# Crystals that contain copper: shear modulus and mean nearest-neighbour distance

For 7 crystals that contain copper I calculated the shear modulus and mean nearest-neighbour distance with MACE-MPA-0, using MACE. The results are in the table below.

| crystal | shear modulus (GPa) | mean nearest-neighbour distance (Å) |
|---|---|---|
| CuO (zinc blende) | 11.35 | 1.9604 |
| Cu4SeSO10 (Cm) | 17.74 | 1.7098 |
| CdCu3Sn2O8 (Imm2) | 32.56 | 2.0338 |
| Al4Ni3Cu (Im-3m) | 63.93 | 2.5145 |
| Al8CoCu2Ru (I4/mmm) | 60.50 | 2.4666 |
| Cu2SeO5 (C2/m) | 15.73 | 1.7751 |
| Cu3Rh (R-3m) | 62.62 | 2.5795 |

Crystals with a larger mean nearest-neighbour distance mostly have a higher shear modulus as well, though not in every case. CuO does not fit the trend. Compared with Cu4SeSO10, its mean nearest-neighbour distance is larger (1.9604 Å against 1.7098 Å), while its shear modulus is lower (11.35 GPa against 17.74 GPa). Mean shear modulus: 19.34 GPa for the 4 crystals that contain oxygen, 62.35 GPa for all others.